On the minimum direct gap, electron affinity and ionisation energy of films that contain selenium

The following table contains the minimum direct gap, electron affinity and ionisation energy of 7 films that contain selenium. These values were obtained by calculation with PBE+D3(BJ), run in GPAW 26.7.0. These calculations were based on structures that had earlier been relaxed with r2SCAN.

```
crystal           crystal structure    film  minimum direct gap (eV)  electron affinity (eV)  ionisation energy (eV)
Na4SeS(101)                  P4/mmm   3.8 Å                     2.19                    1.76                   3.949
TlCuSe2(110)                  I-42d   8.3 Å                     0.20                    4.69                   4.895
CdSe(10-10)                wurtzite   7.6 Å                     1.42                    4.30                   5.723
BeSe(110)               zinc blende   9.2 Å                     4.23                    1.68                   5.913
Zn2CdSeS2(11-20)               P3m1   5.9 Å                     2.01                    3.86                   5.864
MgCdSe2(11-20)                  R3m  10.8 Å                     1.87                    4.04                   5.917
MgSe(110)               zinc blende   8.4 Å                     2.82                    3.49                   6.260
```

Crystals with a larger minimum direct gap tended to have a smaller electron affinity. One exception was MgSe(110), whose minimum direct gap of 2.82 eV was larger than the 2.19 eV of Na4SeS(101), while its electron affinity, 3.49 eV, was larger than that of Na4SeS(101), 1.76 eV. The largest electron affinity in the table was that of TlCuSe2(110) (4.69 eV), and the smallest was that of BeSe(110) (1.68 eV).